The table below lists the distance to the site's neighbours and change in volume per atom of 11 point defects in crystals that contain selenium, all calculated with r2SCAN in the unnamed code.

| crystal | crystal structure | defect | mean distance to neighbours (Å) | change in volume (%) |
|---|---|---|---|---|
| Ge2Sn4Te3Se3 | Pm | Sb-doped, cell of 24 atoms | 3.02 | -1.718 |
| Mg2CdSeS2 | Cmc2_1 | Sb-doped, cell of 36 atoms | 2.80 | 1.823 |
| MgSe | rock salt | In-doped, cell of 54 atoms | 2.82 | 1.026 |
| IrSnSe | P2_1/c | P-doped, cell of 36 atoms | 2.48 | -1.129 |
| KLiSe | P4/nmm | Ag-doped, cell of 48 atoms | 2.74 | 0.575 |
| Mg4CdTe4Se | R-3m | Sb-doped, cell of 30 atoms | 2.97 | -0.161 |
| AlCuSe2 | I-42d | 10% Ag | 2.61 | 1.321 |
| Mg2ZnSe2S | I-4m2 | 11.1% As | 2.67 | 1.109 |
| Cd3Se2S | Cm | 12.5% Br | 2.89 | 2.611 |
| Mg2ZnCdSe4 | I-42m | As-doped, cell of 32 atoms | 2.57 | 0.145 |
| ZnHg2Se3 | C2 | 11.1% Al | 2.44 | -0.824 |

Between the change in volume per atom and the distance to the site's neighbours no clear relation can be seen in this table. Of all the crystals in the table, Sb-doped Ge2Sn4Te3Se3 has the largest distance to the site's neighbours, 3.02 Å, and ZnHg2Se3 with 11.1% Al the smallest, 2.44 Å. Taking the 3 crystals that contain zinc on their own, we find a mean distance to the site's neighbours of 2.56 Å. For the remaining crystals the mean is 2.79 Å.